Results for crystals that contain oxygen: minimum direct gaps

Below are calculated minimum direct gaps for 13 crystals that contain oxygen. The values come from TPSS calculations run in VASP 6.6.1. The structures used here come from an earlier relaxation with PBEsol. The mean atomic mass is not a result of the calculations. It follows from the formula.

| crystal | minimum direct gap (eV) | mean atomic mass (u) |
|---|---|---|
| PbBiClO2 (Cmcm) | 2.08 | 96.7 |
| LuAgSeO (I4_1md) | 2.16 | 94.5 |
| Ba2SrHf3O9 (Cmmm) | 3.99 | 69.4 |
| ScPb2SbO6 (Fm-3m) | 2.77 | 67.7 |
| LaClO (P4/nmm) | 4.18 | 63.5 |
| Ti2SnPbO6 (Fm-3m) | 1.27 | 51.8 |
| Ti2GePbO6 (P4/mmm) | 1.89 | 47.2 |
| SrHfAl2O6 (P4/mmm) | 2.86 | 41.6 |
| PdSeO4 (C2/c) | 1.66 | 41.6 |
| LaYAl2O6 (P-3m1) | 3.88 | 37.8 |
| KLaTi2O6 (P4/mmm) | 2.15 | 37.0 |
| ZrSiO4 (P2_1) | 2.54 | 30.6 |
| SiGeO4 (I-4) | 5.18 | 27.5 |

The minimum direct gap ranges from 1.27 eV for Ti2SnPbO6 to 5.18 eV for SiGeO4. Sorting by minimum direct gap leaves the mean atomic mass without a recognizable pattern.

Averaged over the 3 crystals that contain titanium, the minimum direct gap is 1.77 eV, against 3.13 eV for the rest. For LuAgSeO and KLaTi2O6 the minimum direct gap nearly matches (2.16 eV, 2.15 eV), while the mean atomic mass clearly does not (94.5 u, 37.0 u).